# Density, static permittivity, electronic permittivity and minimum optical phonon frequency for a set of crystals of space group C2/m that contain oxygen

Table 1 lists the density, static permittivity, electronic permittivity and minimum optical phonon frequency of 9 crystals of space group C2/m that contain oxygen, calculated at the r2SCAN level with the unnamed code.

```
crystal     density (g/cm³)  static relative permittivity  electronic relative permittivity  min. optical phonon at Γ (cm⁻¹)
MgAs2O6               4.047                         20.00                             3.183                             87.3
Mg2SiGeO6             4.732                         16.57                             3.411                            159.9
Mg5Zn2O7              4.588                         12.74                             3.433                            163.9
MgZnO2                5.313                         15.53                             3.824                            129.6
MgV2O6                3.163                         11.18                             3.885                            107.0
LuNbO4                6.213                         43.25                             4.055                             36.6
Ba2LaTaO6             7.083                         38.31                             4.312                             62.2
ThTi2O6               6.066                         31.01                             5.051                            113.5
AlGa2Ag3O6            6.964                         10.42                             5.476                             84.2
```

The density ranges from 3.163 g/cm³ for MgV2O6 to 7.083 g/cm³ for Ba2LaTaO6. Crystals with a higher density tend to have a higher electronic permittivity as well. Exceptions do occur. Mg2SiGeO6 has a higher density than MgV2O6 (4.732 g/cm³ against 3.163 g/cm³), yet its electronic permittivity is lower (3.411 against 3.885). Averaged over the 5 crystals that contain magnesium, the density is 4.369 g/cm³. The remaining ones average 6.582 g/cm³. Ba2LaTaO6 and AlGa2Ag3O6 have nearly the same density (7.083 g/cm³ and 6.964 g/cm³) but clearly different electronic permittivities (4.312 and 5.476).